Computed maximum gap near the Fermi level and maximum atomic spin moment of selected point defects in crystals that contain manganese

Values of maximum gap near the Fermi level and maximum atomic spin moment were computed with PBE in the unnamed code for 9 point defects in crystals that contain manganese. They are listed below.

```
crystal,crystal structure,defect,max. gap near the Fermi level (eV),max. spin moment of an atom (μB)
Na4Li2MnCl8,I4/mmm,"close pair of Br dopants, cell of 30 atoms",2.43,4.374
MgMnZn2Cl8,–,"Al-doped, sheet, cell of 36 atoms",1.88,4.194
MnBr2,–,"25% Li, sheet",1.26,4.188
MnZnS2,Cm,"Zn-on-Mn antisite, cell of 32 atoms",1.21,3.948
MnAl2O4,spinel,"O vacancy, cell of 55 atoms",1.77,3.901
Ti2MnNiO6,R3,"H interstitial, cell of 41 atoms",0.47,3.778
Mn5O8,C2/m,"W-doped, cell of 26 atoms",0.22,3.649
Li2MgMn3O8,R-3m,"Li vacancy, cell of 27 atoms",0.81,2.430
Li2Mn3CdO8,R-3m,"Be-doped, cell of 28 atoms",0.83,2.418
```

The maximum gap near the Fermi level ranges from 0.22 eV for W-doped Mn5O8 to 2.43 eV for Na4Li2MnCl8 (close pair of Br dopants). There is a tendency for the maximum gap near the Fermi level to be larger in crystals whose maximum atomic spin moment is larger.

This does not hold for the H interstitial in Ti2MnNiO6 and Be-doped Li2Mn3CdO8: the H interstitial in Ti2MnNiO6 has the larger maximum atomic spin moment of the two, 3.778 μB compared with 2.418 μB, while its maximum gap near the Fermi level of 0.47 eV is smaller than the 0.83 eV of Be-doped Li2Mn3CdO8. The 5 crystals that contain oxygen have a mean maximum gap near the Fermi level of 0.82 eV. For the others, the mean is 1.70 eV.